Computed minimum direct gaps of crystals of four elements

Here we list minimum direct gaps for 9 crystals of four elements. The calculations used PBE0 and were run in VASP. The structures used here come from an earlier relaxation with PBEsol. Mean atomic mass comes from the chemical formula, not from the calculations.

```
crystal,structure,minimum direct gap (eV),mean atomic mass (u)
LiZnPS4,I-4,5.021,33.1
Sr2ZrTiO6,P4/mcc,4.891,41.0
Al3Ga2SbAs4,R3m,1.757,64.2
LaScSi2O7,C2,7.493,32.0
MgZnCd2S4,Cm,3.510,55.3
AlGaCu2Te4,I-4,2.260,91.8
La2ScAlO6,P4/mmm,5.098,44.6
Cs2AgBiCl6,Fm-3m,4.747,79.5
ScBiTeO2,I4mm,3.080,82.7
```

In most cases, the minimum direct gap is smaller where the mean atomic mass is higher. This is a tendency, not a rule. ScBiTeO2 is an exception. Its mean atomic mass is higher than that of Al3Ga2SbAs4 (82.7 u against 64.2 u). Yet its minimum direct gap is larger: 3.080 eV against 1.757 eV.